## Table: c-axis product of resistivity and mean free path, lattice parameter a and Drude plasma energy of crystals of space group P4/nmm that contain germanium

You'll find 14 crystals of space group P4/nmm that contain germanium listed below together with their c-axis product of resistivity and mean free path, lattice parameter a and Drude plasma energy, each calculated with PBEsol using the unnamed code.

```
crystal  c-axis product of resistivity and mean free path (×10⁻¹⁶ Ω m²)  a (Å)  Drude plasma energy (eV)
NiPdGe                                                             32.1  3.582                     3.336
TaVGe                                                              13.8  3.567                     3.988
HfTiGe                                                             27.1  3.830                     3.733
NaMgGe                                                             59.2  4.249                     3.985
NbGeSb                                                             50.4  3.698                     2.240
NaZnGe                                                             47.6  3.982                     4.965
ZrTiGe                                                             18.0  3.817                     3.632
NiPtGe                                                             35.7  3.619                     3.471
TiGeSb                                                             49.8  3.675                     4.000
YTiGe                                                              38.9  4.012                     2.504
VSiGe                                                              16.2  3.172                     4.513
ZrGeSb                                                             63.0  3.788                     4.377
TaSiGe                                                             17.0  3.304                     5.523
NaAlGe                                                            473.1  4.145                     1.899
```

There is a general tendency for the c-axis product of resistivity and mean free path to be larger where the lattice parameter a is larger. HfTiGe goes against this: its lattice parameter a is larger than that of TiGeSb (3.830 Å against 3.675 Å), yet its c-axis product of resistivity and mean free path is smaller (27.1 ×10⁻¹⁶ Ω m² against 49.8 ×10⁻¹⁶ Ω m²).